Calculated Poisson's ratio, elastic constant C12, shear modulus and mean nearest-neighbour distance of crystals that contain zinc

For 6 crystals that contain zinc, the Poisson's ratio, elastic constant C12, shear modulus and mean nearest-neighbour distance given below were calculated with LDA using SIESTA 5.4.2.

```json
[
  {"crystal": "ZrZnAg2", "structure": "Heusler", "Poisson's ratio": 0.383, "C12 (GPa)": 140.08, "shear modulus (GPa)": 37.4, "mean nearest-neighbour distance (Å)": 2.7784},
  {"crystal": "ZnAu3", "structure": "Cu3Au type", "Poisson's ratio": 0.425, "C12 (GPa)": 170.72, "shear modulus (GPa)": 28.2, "mean nearest-neighbour distance (Å)": 2.8268},
  {"crystal": "Zn2TeS", "structure": "P3m1", "Poisson's ratio": 0.327, "C12 (GPa)": 48.32, "shear modulus (GPa)": 25.4, "mean nearest-neighbour distance (Å)": 2.4148},
  {"crystal": "Zn2TeSe", "structure": "R3m", "Poisson's ratio": 0.324, "C12 (GPa)": 44.49, "shear modulus (GPa)": 24.3, "mean nearest-neighbour distance (Å)": 2.4826},
  {"crystal": "MgZnSe2", "structure": "P-6m2", "Poisson's ratio": 0.365, "C12 (GPa)": 70.50, "shear modulus (GPa)": 18.7, "mean nearest-neighbour distance (Å)": 2.5140},
  {"crystal": "ZnCd3Te4", "structure": "P-43m", "Poisson's ratio": 0.357, "C12 (GPa)": 43.03, "shear modulus (GPa)": 15.7, "mean nearest-neighbour distance (Å)": 2.6675}
]
```

The mean nearest-neighbour distance is largest for ZnAu3, with 2.8268 Å, and smallest for Zn2TeS, with 2.4148 Å. The mean nearest-neighbour distance and the Poisson's ratio tend to rise together in this table. One departure from the trend concerns Zn2TeSe and Zn2TeS. The mean nearest-neighbour distance is 2.4826 Å for Zn2TeSe and 2.4148 Å for Zn2TeS, while the Poisson's ratio is 0.324 and 0.327 respectively, so the Poisson's ratio of Zn2TeSe is lower.